Calculated band gap, ionisation energy and electron affinity for films with (10-10) faces

Below are the band gap, ionisation energy and electron affinity of 9 films with (10-10) faces. The calculations used HSE06 as implemented in VASP. The crystal structures were relaxed with PBEsol before these calculations.

| crystal | crystal structure | film | band gap (eV) | ionisation energy (eV) | electron affinity (eV) |
|---|---|---|---|---|---|
| BN(10-10) | wurtzite | 4.4 Å | 5.53 | 6.5 | 1.01 |
| AlN(10-10) | wurtzite | 10.8 Å | 3.86 | 6.5 | 2.64 |
| Cd4Se3S(10-10) | – | 15 Å, S at the surface | 2.08 | 6.4 | 4.29 |
| SiC(10-10) | P6_3mc | 5.3 Å, H-capped | 4.22 | 5.8 | 1.54 |
| HgS(10-10) | P6_3mc | 10.8 Å | 0.78 | 5.5 | 4.75 |
| SiGe3(10-10) | P6_3mc | 3.4 Å, H-capped | 2.54 | 5.3 | 2.81 |
| SnC(10-10) | wurtzite | 6.1 Å, H-capped | 3.30 | 5.1 | 1.85 |
| Al4SbAs3(10-10) | – | 14 Å, Sb at the surface | 1.31 | 4.8 | 3.54 |
| Sn2PbSe2S(10-10) | P-3m1 | 14.5 Å | 0.55 | 4.6 | 4.06 |

- The band gap and the electron affinity tend to move in opposite directions: a larger band gap usually comes with a smaller electron affinity.
- AlN(10-10) and SnC(10-10) run counter to this tendency. The band gap of AlN(10-10) (3.86 eV) exceeds that of SnC(10-10) (3.30 eV), whereas the electron affinity of AlN(10-10) (2.64 eV) is larger than that of SnC(10-10) (1.85 eV).
- The electron affinity ranges from 1.01 eV for BN(10-10) to 4.75 eV for HgS(10-10).
- The mean electron affinity is 4.37 eV among the 3 crystals that contain sulfur and 2.23 eV among the rest.